Calculated degree of spin polarisation near the Fermi level and maximum atomic spin moment for crystals that contain cobalt

What follows is a table of degree of spin polarisation near the Fermi level and maximum atomic spin moment for 7 crystals that contain cobalt, computed with PBEsol in Quantum ESPRESSO. The crystal structures themselves had been relaxed beforehand with a different method, PBE. Unlike the other columns, the mean atomic mass is simply worked out from the formula and is not a computed result.

\begin{tabular}{lrrrr}
\hline
crystal & structure & mean atomic mass (u) & degree of spin polarisation (\%) & max. spin moment of an atom (μB) \\
\hline
AlCo & P2/m & 42.96 & 18.0 & 0.8 \\
Ba2CoMoO6 & Fm-3m & 52.55 & 100.0 & 2.6 \\
Cd2Co3Ni3C2 & P4mm & 60.17 & 7.7 & 0.3 \\
LaCo5 & P6/mmm & 72.26 & 80.4 & 1.6 \\
MnFe3CoPd3 & Pmm2 & 75.08 & 65.6 & 3.6 \\
La2Co3 & Cmce & 90.92 & 31.4 & 1.0 \\
CaFeCoBi2 & I-4m2 & 114.56 & 57.6 & 2.8 \\
\hline
\end{tabular}

Of the crystals in the table, Ba2CoMoO6 has the highest degree of spin polarisation near the Fermi level (100.0 %) and Cd2Co3Ni3C2 the lowest degree of spin polarisation near the Fermi level (7.7 %). There is a tendency for a higher degree of spin polarisation near the Fermi level to go with a larger maximum atomic spin moment. It is a tendency, not a strict rule. An example that does not fit is Ba2CoMoO6, whose degree of spin polarisation near the Fermi level of 100.0 % is higher than the 65.6 % of MnFe3CoPd3, while its maximum atomic spin moment, at 2.6 μB, is smaller than the 3.6 μB of MnFe3CoPd3. Another pair that does not fit is LaCo5 and CaFeCoBi2. Although LaCo5 has the higher degree of spin polarisation near the Fermi level, at 80.4 % versus 57.6 %, its maximum atomic spin moment is smaller: 1.6 μB against 2.8 μB for CaFeCoBi2.